## Calculated work function and density of states near the Fermi level of films with (11-20) faces

The work function and density of states near the Fermi level in this table were calculated for 9 films with (11-20) faces with revPBE. The calculations were run in SIESTA. The crystal structures had been relaxed with PBEsol before these calculations.

| crystal | crystal structure | film | work function (eV) | DOS within 0.2 eV of the Fermi level (states/eV per atom) |
|---|---|---|---|---|
| GaIn2Te2Se(11-20) | P3m1 | 6.3 Å | 4.3 | 0.17 |
| MgCu3(11-20) | R-3m | 4.1 Å | 3.2 | 0.32 |
| Hf4CN3(11-20) | R-3m | 6.4 Å | 2.8 | 0.43 |
| Ti3NbCN3(11-20) | R3m | 7.6 Å | 2.9 | 0.48 |
| LiMoO2(11-20) | R-3m | 4.1 Å | 2.7 | 0.49 |
| Zr2CS(11-20) | P6_3/mmc | 6.8 Å | 2.9 | 0.52 |
| ZrHfN2(11-20) | P-6m2 | 7.9 Å | 3.1 | 0.53 |
| Ta2AsP(11-20) | P-6m2 | 10.0 Å | 3.9 | 0.53 |
| TiV3Al2C2(11-20) | P3m1 | 4.4 Å | 3.5 | 0.54 |

At 0.54 states/eV per atom, the density of states near the Fermi level of TiV3Al2C2(11-20) is the highest listed here. The lowest value, 0.17 states/eV per atom, is that of GaIn2Te2Se(11-20). In this table, the density of states near the Fermi level and the work function show no clear relation to each other.